Calculated minimum direct gap, electron affinity and ionisation energy for films that contain nitrogen

The table below lists the minimum direct gap, electron affinity and ionisation energy of 10 films that contain nitrogen, all of which I calculated with LDA in VASP 6.6.1. Before these calculations I relaxed the crystal structures with a different method, PBE.

| crystal | crystal structure | film | minimum direct gap (eV) | electron affinity (eV) | ionisation energy (eV) |
|---|---|---|---|---|---|
| Ge2N2O(010) | Cmc2_1 | 11.7 Å | 1.7 | 5.2 | 6.93 |
| BN(110) | zinc blende | 5.1 Å | 3.2 | 4.3 | 6.77 |
| Si3N4(0001) | P6_3/m | 7.3 Å | 1.8 | 4.2 | 6.05 |
| AlB2N3(100) | Imm2 | 5.5 Å | 2.8 | 3.5 | 6.05 |
| AlN(110) | zinc blende | 12.4 Å | 2.9 | 3.3 | 5.95 |
| Sc2AlN3(001) | Immm | 18.5 Å | 0.7 | 3.1 | 3.71 |
| SrMg2N2(11-20) | P-3m1 | 7.3 Å | 0.7 | 3.0 | 3.64 |
| Y2ScInN4(100) | I-4m2 | 4.8 Å | 1.0 | 2.8 | 3.79 |
| MgSiN2(010) | Pna2_1 | 16.2 Å | 3.2 | 2.8 | 5.77 |
| Ca3BN3(110) | P4/mmm | 7.6 Å | 0.8 | 2.4 | 3.25 |

Where one crystal has a larger electron affinity than another, its ionisation energy is usually higher too. The ionisation energy of Sc2AlN3(001) is lower than that of MgSiN2(010) (3.71 eV against 5.77 eV), even though Sc2AlN3(001) has the larger electron affinity (3.1 eV against 2.8 eV). No crystal here exceeds the electron affinity of Ge2N2O(010), which is 5.2 eV, and none falls below that of Ca3BN3(110), which is 2.4 eV.